## Table of band gap, volume per atom and density for crystals of space group P-3m1 that contain sulfur

In the table, 8 crystals of space group P-3m1 that contain sulfur are listed together with their band gap, volume per atom and density, obtained from PBE calculations performed in the unnamed code. Mean atomic masses were derived from the formulas and are not outputs of the calculations.

```json
[
  {"crystal": "Mg5NiS6", "band gap (eV)": 0.32, "mean atomic mass (u)": 31, "volume per atom (Å³)": 17.2, "density (g/cm³)": 2.992},
  {"crystal": "Rb2BaS2", "band gap (eV)": 2.31, "mean atomic mass (u)": 74, "volume per atom (Å³)": 36.4, "density (g/cm³)": 3.396},
  {"crystal": "MgCd2S3", "band gap (eV)": 0.92, "mean atomic mass (u)": 58, "volume per atom (Å³)": 19.8, "density (g/cm³)": 4.822},
  {"crystal": "Cd2S3", "band gap (eV)": 0.00, "mean atomic mass (u)": 64, "volume per atom (Å³)": 21.3, "density (g/cm³)": 4.996},
  {"crystal": "Zr3S2", "band gap (eV)": 0.00, "mean atomic mass (u)": 68, "volume per atom (Å³)": 19.0, "density (g/cm³)": 5.907},
  {"crystal": "SnPb2S3", "band gap (eV)": 0.14, "mean atomic mass (u)": 105, "volume per atom (Å³)": 26.4, "density (g/cm³)": 6.586},
  {"crystal": "Hf2WS2", "band gap (eV)": 0.00, "mean atomic mass (u)": 121, "volume per atom (Å³)": 23.1, "density (g/cm³)": 8.716},
  {"crystal": "Hf2W2TeS", "band gap (eV)": 0.00, "mean atomic mass (u)": 147, "volume per atom (Å³)": 19.6, "density (g/cm³)": 12.492}
]
```

An inverse relation between density and band gap is observed: a higher density mostly goes with a smaller band gap. A counterexample is SnPb2S3, whose density (6.586 g/cm³) is higher than that of Cd2S3 (4.996 g/cm³) but whose band gap (0.14 eV) is larger than the value for Cd2S3 (0.00 eV).